For 6 crystals of space group P4_2/mmc that contain arsenic we have calculated the lattice parameter c and density of states near the Fermi level with PBEsol, using VASP 6.6.1, and the results are collected in the following table. The mean atomic mass in the table is not a result of the calculations. It follows directly from the formula.

```
crystal,mean atomic mass (u),c (Å),DOS within 0.2 eV of the Fermi level (states/eV per atom)
AgPbAs,130.0,6.90,0.25
LiPbAs,96.4,6.90,0.23
CuPbAs,115.2,7.66,0.22
KPbAs,107.1,6.40,0.58
NaPbAs,101.7,6.56,0.28
AgSnAs,100.5,6.36,0.31
```

A larger lattice parameter c mostly goes together with a lower density of states near the Fermi level in this table, although some crystals depart from this. One departure from the rule is found in KPbAs, whose lattice parameter c of 6.40 Å is larger than the 6.36 Å of AgSnAs, while its density of states near the Fermi level of 0.58 states/eV per atom is higher than the 0.31 states/eV per atom of AgSnAs. Of all the crystals in the table, CuPbAs has the largest lattice parameter c, 7.66 Å, and AgSnAs the smallest, 6.36 Å.